For 10 films that contain tungsten, the density of states near the Fermi level, mean nearest-neighbour distance and work function were calculated with r2SCAN+SOC, using the unnamed plane-wave code, and are given in the following table.

```
crystal           crystal structure                   film  DOS within 0.2 eV of the Fermi level (states/eV per atom)  mean nearest-neighbour distance (Å)  work function (eV)
WGe2(101)                    I4/mmm                 15.3 Å                                                        0.4                               2.6509                4.94
Zr2WSi2(100)                 P4/mbm                 10.0 Å                                                        0.7                               2.5776                3.89
Ta8W(100)                    I4/mmm                 19.6 Å                                                        1.0                               2.7791                3.81
Ta3WMo2(101)                 P4/mmm                  9.1 Å                                                        0.8                               2.6904                3.82
W3Mo(010)                      Cmmm                  4.5 Å                                                        0.9                               2.5943                4.61
Ti2ReWSi2(10-10)                  –  8 Å, W at the surface                                                        0.8                               2.4900                4.60
Nb2W(001)                    I4/mmm                  9.7 Å                                                        1.2                               2.7468                3.83
NbW(010)                       Cmmm                 13.5 Å                                                        0.7                               2.7458                4.66
Ta4W(100)                      I4/m                  7.3 Å                                                        0.9                               2.7184                4.06
WB3(10-10)                     R-3m                  6.0 Å                                                        0.3                               1.8028                5.39
```

The highest density of states near the Fermi level in the table belongs to Nb2W(001), with 1.2 states/eV per atom, and the lowest to WB3(10-10), with 0.3 states/eV per atom. A higher density of states near the Fermi level goes, as a rule, with a smaller work function. The tendency does not hold for W3Mo(010) and Zr2WSi2(100). With a density of states near the Fermi level of 0.9 states/eV per atom, W3Mo(010) exceeds Zr2WSi2(100) (0.7 states/eV per atom), but the work function of W3Mo(010), 4.61 eV, is larger than that of Zr2WSi2(100), 3.89 eV. Likewise, Ta4W(100) has a higher density of states near the Fermi level than Ta3WMo2(101), at 0.9 states/eV per atom compared with 0.8 states/eV per atom, but the work function of Ta4W(100) (4.06 eV) is larger than that of Ta3WMo2(101) (3.82 eV).